The table below lists the lattice parameter c and Fermi velocity of 11 crystals with the wurtzite structure, calculated with PBE in VASP. The mean atomic mass requires no calculation of the kind reported here, since it is fixed by the chemical formula.

```
crystal  c (Å)  mean Fermi velocity (×10⁵ m/s)  mean atomic mass (u)
CuO      5.391                             2.2                 39.77
TaAs     8.513                             2.4                127.94
NbP      7.664                             2.6                 61.94
MnN      5.250                             2.6                 34.47
MoN      6.223                             3.6                 54.98
PdSe     7.194                             4.0                 92.70
PdS      6.881                             4.2                 69.24
WP       8.168                             4.4                107.41
AgTe     7.850                             4.8                117.73
RhGe     6.910                             5.4                 87.77
CdSb     8.616                             7.1                117.09
```

The data suggest a general tendency: where the mean atomic mass is higher, the lattice parameter c is usually larger too. One departure from the trend concerns RhGe and NbP. With 87.77 u against 61.94 u, RhGe has the higher mean atomic mass, but its lattice parameter c (6.910 Å) is smaller than that of NbP (7.664 Å).